**Results for crystals that contain calcium: effective hole mass and minimum direct gap**

Calculations with WC in FLEUR MaX-R8.1 were carried out for 6 crystals that contain calcium, and the resulting effective hole mass and minimum direct gap are collected below. Structures relaxed previously with PBE were used for these calculations. Mean atomic masses are given for reference and were obtained from the formulae, not from the calculations.

```
crystal                    hole mass (mₑ)  mean atomic mass (u)  minimum direct gap (eV)
CaPbF4 (P4/mmm)                     2.417                    54                     4.75
Ca2PI (R-3m)                        0.664                    60                     1.88
CaTiO3 (cubic perovskite)           1.207                    27                     2.29
CaH2 (Pnma)                         1.794                    14                     3.61
CaGaGeH (P3m1)                      0.136                    46                     0.66
CaS (rock salt)                     0.487                    36                     3.08
```

The effective hole mass and the minimum direct gap tend to rise together, with a larger effective hole mass usually accompanied by a larger minimum direct gap. One departure from this is found for Ca2PI compared with CaS. The effective hole mass is larger for Ca2PI (0.664 mₑ against 0.487 mₑ), but the minimum direct gap is smaller (1.88 eV against 3.08 eV). The effective hole mass is largest for CaPbF4, with 2.417 mₑ, and smallest for CaGaGeH, with 0.136 mₑ.